Mean nearest-neighbour distance, density and band gap calculated for crystals that contain fluorine

Calculated values of the mean nearest-neighbour distance, density and band gap for 11 crystals that contain fluorine are summarized below. The calculations used AM05 as implemented in VASP 6.6.1. The column for the mean atomic mass is derived from the formula rather than from the calculations.

| crystal | mean atomic mass (u) | mean nearest-neighbour distance (Å) | density (g/cm³) | band gap (eV) |
|---|---|---|---|---|
| TlF (rock salt) | 112 | 2.7942 | 8.5 | 2.09 |
| AgF (rock salt) | 63 | 2.4570 | 7.1 | 0.00 |
| SiPbN2F2 (Cmmm) | 50 | 1.9110 | 6.9 | 0.00 |
| LiAgF2 (P6_3/mmc) | 38 | 2.1444 | 5.8 | 1.68 |
| Cs2LiFeF6 (P-3m1) | 44 | 2.2037 | 4.1 | 1.37 |
| Rb2LiFeF6 (P-3m1) | 35 | 2.1690 | 3.6 | 1.32 |
| CaMg3F8 (Pm-3m) | 22 | 2.1859 | 3.4 | 6.31 |
| GaH2F (P4/mmm) | 23 | 1.7760 | 3.3 | 0.00 |
| Ca3MgF8 (Pm-3m) | 25 | 2.2558 | 3.3 | 6.56 |
| AlF3 (R-3c) | 21 | 1.8104 | 3.0 | 7.79 |
| Na2ClF (P4/mmm) | 25 | 2.6343 | 2.3 | 5.22 |

Of all entries, TlF shows the highest density and Na2ClF the lowest, at 8.5 g/cm³ and 2.3 g/cm³ respectively. Crystals with a higher density tend to have a higher mean atomic mass as well, although the trend is not strict. CaMg3F8 runs against this trend. Its density is higher than that of Na2ClF (3.4 g/cm³ against 2.3 g/cm³), yet its mean atomic mass is lower (22 u against 25 u). Density is the mean atomic mass divided by the volume per atom. Compared with CaMg3F8, Na2ClF has the heavier atoms but also the larger volume per atom, 18.529 Å³ against 10.938 Å³. The larger volume is what makes Na2ClF the less dense crystal.

The band gaps obtained with AM05 are, as a rule, smaller than measured band gaps.